Using VASP with PBEsol, I calculated the effective hole mass, band gap and mean nearest-neighbour distance of 11 crystals of space group I2_12_12_1, as listed below.

\begin{tabular}{lrrr}
\hline
crystal & hole mass (mₑ) & band gap (eV) & mean nearest-neighbour distance (Å) \\
\hline
ZrSiGeN4 & 0.940 & 2.608 & 1.813 \\
LiGaSeS & 0.512 & 2.554 & 2.352 \\
LaZrNO2 & 1.176 & 2.203 & 2.176 \\
MgSiAsP & 0.275 & 1.083 & 2.356 \\
AlGaAsN & 1.674 & 1.054 & 2.072 \\
ZnSiAsP & 0.226 & 1.014 & 2.314 \\
CaSiAsP & 0.314 & 0.890 & 2.425 \\
MgSnAsP & 0.196 & 0.864 & 2.552 \\
AlCuTeS & 0.321 & 0.715 & 2.373 \\
MgSnSbP & 0.144 & 0.412 & 2.617 \\
ZnSiSbAs & 0.089 & 0.295 & 2.463 \\
\hline
\end{tabular}

- The mean nearest-neighbour distance and the effective hole mass tended to move in opposite directions: where the mean nearest-neighbour distance was larger, the effective hole mass was mostly smaller.
- This did not hold for AlCuTeS compared with ZnSiAsP. With a larger mean nearest-neighbour distance of 2.373 Å against 2.314 Å, AlCuTeS still had a larger effective hole mass, 0.321 mₑ against 0.226 mₑ.
- The mean nearest-neighbour distance ranged from 1.813 Å for ZrSiGeN4 up to 2.617 Å for MgSnSbP.